### Lattice parameter a, formation energy, estimated Vickers hardness and density for a set of crystals of space group P-4m2 that contain nitrogen

Calculations with PET-MAD-S 1.6, carried out in UPET 0.3.1, provide the lattice parameter a, formation energy, estimated Vickers hardness and density of the 7 crystals of space group P-4m2 that contain nitrogen listed in the table below.

| crystal | a (Å) | formation energy (eV/atom) | estimated Vickers hardness (GPa) | density (g/cm³) |
|---|---|---|---|---|
| GaInN2 | 3.340 | -0.344 | 12 | 6.6 |
| In4Sb3N | 4.312 | 0.025 | 3 | 6.0 |
| Al2In4Sb4PN | 4.249 | -0.097 | 4 | 5.2 |
| Ga2PN | 3.521 | -0.391 | 11 | 5.0 |
| GaAlN2 | 3.137 | -1.157 | 18 | 4.7 |
| B2PN | 2.897 | -0.341 | 28 | 3.1 |
| Al2PN | 3.492 | -0.922 | 10 | 2.8 |

In most cases, a higher estimated Vickers hardness is accompanied by a smaller lattice parameter a. Compared with Al2PN, Ga2PN has the higher estimated Vickers hardness (11 GPa against 10 GPa) and nevertheless the larger lattice parameter a (3.521 Å against 3.492 Å), contrary to the tendency. Among the 3 crystals that contain indium, the estimated Vickers hardness averages 6 GPa, whereas the remaining crystals average 17 GPa.